Computed volume per atom, minimum direct gap and density for a set of crystals that contain carbon

Here we compare 10 crystals that contain carbon in terms of their volume per atom, minimum direct gap and density. The values were computed with r2SCAN+D4, using the unnamed code. The mean atomic mass is not a result of the calculations. It follows directly from the chemical formula.

```json
[
  {"crystal": "LiH3CO3", "structure": "Pna2_1", "volume per atom (Å³)": 9.28, "mean atomic mass (u)": 9, "minimum direct gap (eV)": 5.91, "density (g/cm³)": 1.6},
  {"crystal": "H4C9N2O", "structure": "C2/m", "volume per atom (Å³)": 9.64, "mean atomic mass (u)": 10, "minimum direct gap (eV)": 1.79, "density (g/cm³)": 1.7},
  {"crystal": "SiC", "structure": "P6_3mc", "volume per atom (Å³)": 10.26, "mean atomic mass (u)": 20, "minimum direct gap (eV)": 3.78, "density (g/cm³)": 3.2},
  {"crystal": "SiC", "structure": "R3m", "volume per atom (Å³)": 10.26, "mean atomic mass (u)": 20, "minimum direct gap (eV)": 3.52, "density (g/cm³)": 3.2},
  {"crystal": "SiC", "structure": "wurtzite", "volume per atom (Å³)": 10.27, "mean atomic mass (u)": 20, "minimum direct gap (eV)": 4.49, "density (g/cm³)": 3.2},
  {"crystal": "H3C4S", "structure": "P2_1/c", "volume per atom (Å³)": 11.55, "mean atomic mass (u)": 10, "minimum direct gap (eV)": 2.81, "density (g/cm³)": 1.5},
  {"crystal": "C5F4", "structure": "P2_1/c", "volume per atom (Å³)": 12.01, "mean atomic mass (u)": 15, "minimum direct gap (eV)": 3.26, "density (g/cm³)": 2.1},
  {"crystal": "HC4BrN", "structure": "P-1", "volume per atom (Å³)": 13.58, "mean atomic mass (u)": 20, "minimum direct gap (eV)": 1.66, "density (g/cm³)": 2.5},
  {"crystal": "HSeC2", "structure": "C2/c", "volume per atom (Å³)": 15.27, "mean atomic mass (u)": 26, "minimum direct gap (eV)": 1.13, "density (g/cm³)": 2.8},
  {"crystal": "As2H2C9S2Cl2", "structure": "P-1", "volume per atom (Å³)": 16.08, "mean atomic mass (u)": 23, "minimum direct gap (eV)": 0.98, "density (g/cm³)": 2.4}
]
```

In this set, no crystal exceeds LiH3CO3 in minimum direct gap (5.91 eV), and none falls below As2H2C9S2Cl2 (0.98 eV). There is a general tendency for the minimum direct gap to be smaller where the volume per atom is larger. One exception is SiC (wurtzite): its volume per atom of 10.27 Å³ is larger than that of H4C9N2O (9.64 Å³), but its minimum direct gap, 4.49 eV, is larger than the 1.79 eV of H4C9N2O.